### Results for crystals that contain nitrogen: band gaps

I computed the band gaps of 6 crystals that contain nitrogen at the r2SCAN+D3(BJ) level with VASP, and the table below summarizes the values. The structures used here are those obtained from an earlier relaxation with PBE+D3(BJ). The mean atomic mass in the table is not a result of the calculations but follows directly from the chemical formula.

```
crystal,structure,band gap (eV),mean atomic mass (u)
Al2GaB3N6,Amm2,3.559,20.0
AlB3P2N2,Cm,1.851,18.7
GaBPN,P-6m2,1.060,31.4
InB3As2N6,P3m1,0.000,31.8
Al3In3P2N4,P3m1,0.000,45.3
Al2As3P4N3,P3m1,0.000,37.1
```

In general, the band gap is smaller where the mean atomic mass is higher, though not in every case. For Al2GaB3N6 and AlB3P2N2, the trend is reversed: Al2GaB3N6 has the higher mean atomic mass of the two (20.0 u and 18.7 u), but the band gap of Al2GaB3N6 (3.559 eV) is larger than that of AlB3P2N2 (1.851 eV).